## Table of maximum zone-centre phonon frequency without LO shift and elastic constant C11 for crystals that contain selenium

The table lists maximum zone-centre phonon frequency without LO shift and elastic constant C11 for 10 crystals that contain selenium, all calculated with PET-OMat-S in UPET. Whether every crystal listed here can actually be made was not established by these calculations. Some are known only as calculated structures.

| crystal | max. phonon at Γ, no LO shift (cm⁻¹) | C11 (GPa) |
|---|---|---|
| WSeO6 (P4/mmm) | 815 | 452.04 |
| Zr4Se3S (Pm-3m) | 213 | 252.65 |
| Sn4Te2SeS (P4/mmm) | 94 | 120.47 |
| Mg2Pb3Se2S3 (R3m) | 301 | 79.43 |
| Hg4Te2SeS (P4/mmm) | 139 | 75.76 |
| SnPbSe2 (R-3m) | 136 | 74.90 |
| Li4SeS (R-3m) | 397 | 74.85 |
| Zn2HgTe2Se (I-4m2) | 180 | 73.82 |
| NaAuSe (P4/nmm) | 158 | 44.25 |
| Na3YZnSe4 (P-43m) | 251 | 40.61 |

The elastic constant C11 ranged from 40.61 GPa for Na3YZnSe4 to 452.04 GPa for WSeO6. The data gave no sign of a clear link between maximum zone-centre phonon frequency without LO shift and elastic constant C11.